# Table of band gaps for crystals of space group Pnma

The table below lists the band gaps I have calculated so far for 10 crystals of space group Pnma, using LDA in the unnamed plane-wave code. Mean atomic masses follow from the formulas alone. They are not output of the calculations. As is usual for LDA, the calculated band gaps are likely smaller than measured ones.

| crystal | mean atomic mass (u) | band gap (eV) |
|---|---|---|
| BaF2 | 58 | 7.04 |
| HfO2 | 70 | 3.24 |
| BiCl3 | 79 | 2.85 |
| ZrO2 | 41 | 2.80 |
| TiO2 | 27 | 2.61 |
| BaCu2S2 | 66 | 0.90 |
| La2S3 | 75 | 0.73 |
| NiGe | 66 | 0.00 |
| Co2Si | 49 | 0.00 |
| NiSi | 43 | 0.00 |

Replacing one element by the members below it in its group raises the band gap at every step: TiO2 2.61 eV, ZrO2 2.80 eV, HfO2 3.24 eV. I looked for a trend between band gap and mean atomic mass but found none that is clear in these data. Although BiCl3 (2.85 eV) and ZrO2 (2.80 eV) are nearly equal in band gap, they differ clearly in mean atomic mass, with 79 u and 41 u respectively.